Computed mean nearest-neighbour distance, density and formation energy of crystals that contain aluminium

Using VASP with rev-vdW-DF2, we calculated the mean nearest-neighbour distance, density and formation energy of 8 crystals that contain aluminium, and the results are collected in the table. Values of mean atomic mass follow from the formula alone.

| crystal | mean atomic mass (u) | mean nearest-neighbour distance (Å) | density (g/cm³) | formation energy (eV/atom) |
|---|---|---|---|---|
| CrAlCl2O2 (Pmm2) | 30.3 | 2.0623 | 3.3 | −2.14 |
| AlBN2 (Cmm2) | 16.5 | 1.5393 | 2.3 | −0.91 |
| Sc3AlC (Pm-3m) | 34.8 | 2.4301 | 3.2 | −0.65 |
| Al2TeSe (P3m1) | 65.1 | 2.5661 | 3.8 | −0.53 |
| AlBiSb2Te5 (P3m1) | 124.2 | 3.0407 | 6.6 | −0.14 |
| AlPbTe (R-3m) | 120.6 | 2.7389 | 6.2 | −0.04 |
| AlGa3Sb2P2 (Cm) | 67.7 | 2.4475 | 4.8 | −0.01 |
| AlB2P3 (Cmcm) | 23.6 | 1.9305 | 2.2 | 0.10 |

Values of mean nearest-neighbour distance range from 1.5393 Å for AlBN2 up to 3.0407 Å for AlBiSb2Te5. Mean nearest-neighbour distance and mean atomic mass tend to rise together here: where the mean nearest-neighbour distance is larger, the mean atomic mass is usually higher too. Consider Al2TeSe and AlGa3Sb2P2. Although the mean nearest-neighbour distance of Al2TeSe is larger (2.5661 Å against 2.4475 Å), its mean atomic mass is lower: 65.1 u against 67.7 u.